Table of surface energy relative to the bulk and H2, band gap and ionisation energy, films that contain germanium

For 6 films that contain germanium, the surface energy relative to the bulk and H2, band gap and ionisation energy were calculated in CP2K with PBE. The results are tabulated here.

```
crystal          crystal structure             film  surface energy against bulk and H2 (J/m²)  band gap (eV)  ionisation energy (eV)
GeSn(10-10)                  P-3m1  3.8 Å, H-capped                                      0.296            0.4                   4.292
SiGe2Sn3(11-20)               P3m1  4.3 Å, H-capped                                      0.274            1.6                   5.090
Si2Ge3Sn(010)                 Imm2  6.1 Å, H-capped                                      0.208            0.9                   4.039
SiGe(110)              zinc blende  7.8 Å, H-capped                                      0.204            1.3                   4.334
Si3GeSn2(100)                 Imm2  8.2 Å, H-capped                                      0.198            0.9                   4.357
Si3Ge(010)                  P2_1/m  7.8 Å, H-capped                                      0.177            1.8                   4.893
```

Range of the ionisation energy: from 4.039 eV for Si2Ge3Sn(010) to 5.090 eV for SiGe2Sn3(11-20). A higher ionisation energy mostly goes with a larger band gap in this table. GeSn(10-10) has a higher ionisation energy than Si2Ge3Sn(010) (4.292 eV against 4.039 eV). Its band gap is nevertheless smaller: 0.4 eV against 0.9 eV. Similar ionisation energy, different band gap: GeSn(10-10) with 4.292 eV and 0.4 eV, SiGe(110) with 4.334 eV and 1.3 eV.